The table lists the band gaps of 8 crystals of space group P-1, calculated with SCAN in VASP 6.6.1. The crystal structures had been relaxed beforehand with PBEsol. Mean atomic masses were determined from the formulas and are not computed results.

| crystal | band gap (eV) | mean atomic mass (u) |
|---|---|---|
| W3Mo | 0.00 | 161.87 |
| Ag4TeO5 | 0.15 | 63.91 |
| Fe2SbAsS2 | 0.78 | 62.08 |
| Y2TaNbO8 | 3.98 | 48.30 |
| Li2NiW2O8 | 2.27 | 43.71 |
| Si2GeSnO8 | 3.13 | 31.29 |
| Na4TeO5 | 2.60 | 29.96 |
| Li4TeO5 | 3.40 | 23.54 |

Across the table, band gap and mean atomic mass tend to run in opposite directions: crystals with a larger band gap mostly have a lower mean atomic mass. The tendency does not hold for Y2TaNbO8 relative to Na4TeO5: with 3.98 eV against 2.60 eV, Y2TaNbO8 has the larger band gap, but its mean atomic mass of 48.30 u is higher than that of Na4TeO5, 29.96 u. The smallest band gap in the table is that of W3Mo (0.00 eV), and the largest band gap is that of Y2TaNbO8 (3.98 eV).